Results for crystals of the CdI2 type that contain sulfur: volume per atom and density

For 8 crystals of the CdI2 type that contain sulfur, volume per atom and density were calculated with vdW-DF-C09 in SIESTA 5.4.2. The table sums up what came out. Mean atomic mass is listed for reference only. It comes from the formula, not from the calculations.

| crystal | volume per atom (Å³) | density (g/cm³) | mean atomic mass (u) |
|---|---|---|---|
| SiS2 | 17.81 | 2.866 | 31 |
| HfS2 | 21.30 | 6.303 | 81 |
| TiS2 | 18.16 | 3.413 | 37 |
| ZrS2 | 21.74 | 3.955 | 52 |
| NbS2 | 18.40 | 4.724 | 52 |
| TaS2 | 18.44 | 7.357 | 82 |
| VS2 | 16.25 | 3.919 | 38 |
| SnS2 | 22.50 | 4.498 | 61 |

Sorting by density mostly sorts by mean atomic mass as well: crystals with a higher density generally show a higher mean atomic mass. NbS2 goes against this: its density is higher than that of SnS2 (4.724 g/cm³ against 4.498 g/cm³), yet its mean atomic mass is lower (52 u against 61 u). SnS2 has the heavier atoms, yet it is the less dense of the two. The reason is that its atoms take up more room, 22.50 Å³ per atom against 18.40 Å³ for NbS2. For density, the range runs from 2.866 g/cm³ for SiS2 up to 7.357 g/cm³ for TaS2.